I used FLEUR with PBEsol to calculate the densities of states near the Fermi level of 10 crystals of space group Pmm2 that contain tungsten. The table collects the results. Before the calculations, the crystal structures had been relaxed with PBE. I did not calculate the mean atomic mass. It follows directly from the formula of each crystal.

| crystal | mean atomic mass (u) | DOS within 0.2 eV of the Fermi level (states/eV per atom) |
|---|---|---|
| TiNi3Ru3W | 88.87 | 1.0 |
| TiNi3Cu3W | 74.80 | 0.9 |
| RuWCN | 77.73 | 0.7 |
| TiWCN | 64.43 | 0.6 |
| TiNi3Ir3W | 123.06 | 0.6 |
| TaWN2 | 98.20 | 0.4 |
| TaWMo2P4 | 85.07 | 0.4 |
| VWCN | 65.20 | 0.1 |
| NbWCN | 75.69 | 0.1 |
| TaWCN | 97.70 | 0.1 |

Sorting the crystals by mean atomic mass does not bring their density of states near the Fermi level into any recognisable order. The 3 crystals that contain nickel have a mean density of states near the Fermi level of 0.8 states/eV per atom, the others one of 0.3 states/eV per atom.